# Calculated bulk modulus, Poisson's ratio and longitudinal speed of sound for crystals of space group P-43m

For 12 crystals of space group P-43m we calculated the bulk modulus, Poisson's ratio and longitudinal speed of sound with PBEsol, using VASP 6.6.1, and the results are collected in the following table.

```
crystal      bulk modulus (GPa)  Poisson's ratio  longitudinal speed of sound (km/s)
Hg4Te3S                      45            0.384                               2.775
CdHg3Te4                     42            0.351                               2.860
In4Sb3N                      54            0.425                               3.276
Zn3HgTe4                     48            0.314                               3.430
Mg3Ag2S4                     58            0.367                               4.787
Si4GeSn3                     65            0.241                               5.204
Zr3HfNi4Sn4                 136            0.253                               5.305
Mg4SnN4                     118            0.226                               7.628
Si7Ge                        90            0.228                               7.887
Li4AlGa3C4                  130            0.128                               8.325
ScAl3N4                     184            0.310                               9.361
B4P3N                       196            0.141                              11.926
```

Of the crystals in the table, B4P3N has the highest bulk modulus, at 196 GPa, and CdHg3Te4 has the lowest bulk modulus, at 42 GPa. Crystals with a higher bulk modulus mostly have a higher longitudinal speed of sound as well. Zr3HfNi4Sn4 and Si7Ge go against this. Although Zr3HfNi4Sn4 has the higher bulk modulus of the two, 136 GPa against 90 GPa, its longitudinal speed of sound is lower, 5.305 km/s against 7.887 km/s.